For 10 crystals that contain silicon I computed the density of states near the Fermi level and formation energy with LDA in SIESTA. The table gives the results. The mean atomic mass requires no calculation beyond the formula itself.

| crystal | structure | mean atomic mass (u) | DOS within 0.2 eV of the Fermi level (states/eV per atom) | formation energy (eV/atom) |
|---|---|---|---|---|
| TaWSi | Cmcm | 131.0 | 0.52 | 0.03 |
| Hf2Si | I4/mcm | 128.4 | 0.42 | -0.81 |
| NbSi2 | P6_422 | 49.7 | 0.39 | -0.65 |
| Si3Ge2SnC2 | R3m | 46.5 | 0.24 | 0.18 |
| PdIrSi2 | P2_1/m | 88.7 | 0.26 | -0.71 |
| Hf2Si3C5 | R3m | 50.1 | 0.27 | 0.38 |
| ZrTa3Si4 | Pm | 93.3 | 0.48 | -0.61 |
| Si2C | I4_1/amd | 22.7 | 0.23 | 0.17 |
| BaSi2 | R-3m | 64.5 | 0.36 | -0.42 |
| HfSi3Ge2C2 | P3m1 | 54.0 | 0.32 | 0.12 |

Broadly, the density of states near the Fermi level rises with the mean atomic mass across the table, though not in every case. This does not hold for PdIrSi2 and NbSi2. With 88.7 u against 49.7 u, PdIrSi2 has the higher mean atomic mass, yet its density of states near the Fermi level is lower: 0.26 states/eV per atom against 0.39 states/eV per atom. The density of states near the Fermi level ranges from 0.23 states/eV per atom for Si2C to 0.52 states/eV per atom for TaWSi. Averaged over the 4 crystals that contain carbon, the density of states near the Fermi level is 0.27 states/eV per atom, against 0.41 states/eV per atom for the rest.